Crystals that contain carbon: maximum zone-centre phonon frequency without LO shift and Poisson's ratio

The maximum zone-centre phonon frequency without LO shift and Poisson's ratio shown here were obtained from SevenNet-0 calculations in SevenNet 0.13.0 for 8 crystals that contain carbon. Whether each of these crystals can be made was not shown by these calculations, and a few of them exist only on paper.

| crystal | structure | max. phonon at Γ, no LO shift (cm⁻¹) | Poisson's ratio |
|---|---|---|---|
| Si5C7 | Cm | 1016 | 0.2627 |
| Si7GeC8 | R3m | 839 | 0.2585 |
| Ti3Al3C5 | P6_3/mmc | 785 | 0.2549 |
| TiCrC2 | R-3m | 771 | 0.3290 |
| TiTaCN | P-6m2 | 626 | 0.3268 |
| Ti3VC4 | Pm-3m | 606 | 0.2947 |
| HfTa2CN2 | P3m1 | 514 | 0.3749 |
| Zr4HfC2O3 | R-3m | 481 | 0.3982 |

The highest Poisson's ratio in the table was found for Zr4HfC2O3, at 0.3982, while the lowest Poisson's ratio was that of Ti3Al3C5, at 0.2549. When the crystals were compared, those with a higher Poisson's ratio mostly had a lower maximum zone-centre phonon frequency without LO shift. This did not hold for Si5C7 and Ti3Al3C5. The Poisson's ratio of Si5C7 was higher, 0.2627 against 0.2549, yet its maximum zone-centre phonon frequency without LO shift was higher, 1016 cm⁻¹ against 785 cm⁻¹.